Calculated electron affinity, ionisation energy and minimum direct gap of films that contain tellurium

GPAW calculations with revPBE gave the electron affinity, ionisation energy and minimum direct gap of the 10 films that contain tellurium in the table. Relaxation of the structures had been done earlier, with PBE.

```
crystal	crystal structure	film	electron affinity (eV)	ionisation energy (eV)	minimum direct gap (eV)
Pb5Te2Se3(100)	C2/m	19.4 Å	3.7	4.4	0.62
Sb4Te5Se(010)	C2/m	8.5 Å	3.7	4.6	1.01
Ge2TeS(010)	Cm	12.1 Å	3.8	4.8	1.06
SnPb4Te4Se(100)	Imm2	4.6 Å	3.2	4.3	1.13
PbTe(110)	rock salt	4.6 Å	3.5	4.7	1.30
CdTe(110)	zinc blende	9.4 Å	3.7	5.2	1.54
ZnCdTe2(11-20)	R3m	9.0 Å	3.6	5.2	1.65
AlCuTe2(110)	I-42d	4.3 Å	3.2	5.2	1.96
Zn6Cd2TeS7(11-20)	–	8 Å, Te at the surface	3.6	5.9	2.32
BeTe(10-10)	wurtzite	13.8 Å	2.1	5.2	3.11
```

Crystals with a larger minimum direct gap tend to have a higher ionisation energy. An exception: SnPb4Te4Se(100) has a larger minimum direct gap than Sb4Te5Se(010) (1.13 eV against 1.01 eV), yet its ionisation energy is lower (4.3 eV against 4.6 eV). Of all entries, BeTe(10-10) reaches the largest minimum direct gap, 3.11 eV, while Pb5Te2Se3(100) has the smallest minimum direct gap, 0.62 eV. The 3 crystals that contain selenium have a mean minimum direct gap of 0.92 eV, the others one of 1.85 eV.